## Density, maximum zone-centre phonon frequency without LO shift and volume per atom, computed for crystals of space group C2/m

This table covers 9 crystals of space group C2/m. Their density, maximum zone-centre phonon frequency without LO shift and volume per atom were calculated with MACE-MPA-0 using MACE.

```
crystal    density (g/cm³)  max. phonon at Γ, no LO shift (cm⁻¹)  volume per atom (Å³)
Mg4ZrSiO8             3.67                                   687                 11.14
YAl3O6                3.79                                   843                 11.65
Ti6C5                 4.70                                   709                 11.16
Ni3Cu2Sn2             7.90                                   232                 16.24
Co2Cu                 8.89                                   251                 11.30
Ti2Ta4N3             12.11                                   572                 13.13
Ti2W3                13.39                                   235                 16.05
TiW4                 16.21                                   283                 16.05
Ta2W3                17.97                                   178                 16.88
```

In most cases, a crystal whose volume per atom is larger has a lower maximum zone-centre phonon frequency without LO shift. Against the trend, YAl3O6 combines a larger volume per atom than Mg4ZrSiO8 (11.65 Å³ versus 11.14 Å³) with a higher maximum zone-centre phonon frequency without LO shift (843 cm⁻¹ versus 687 cm⁻¹). The maximum zone-centre phonon frequency without LO shift ranges from 178 cm⁻¹ for Ta2W3 to 843 cm⁻¹ for YAl3O6. A mean maximum zone-centre phonon frequency without LO shift of 232 cm⁻¹ holds for the 3 crystals that contain tungsten. For the remaining crystals it is 549 cm⁻¹. Similar volume per atom does not imply similar maximum zone-centre phonon frequency without LO shift: Ti6C5 (11.16 Å³, 709 cm⁻¹) and Co2Cu (11.30 Å³, 251 cm⁻¹) show this.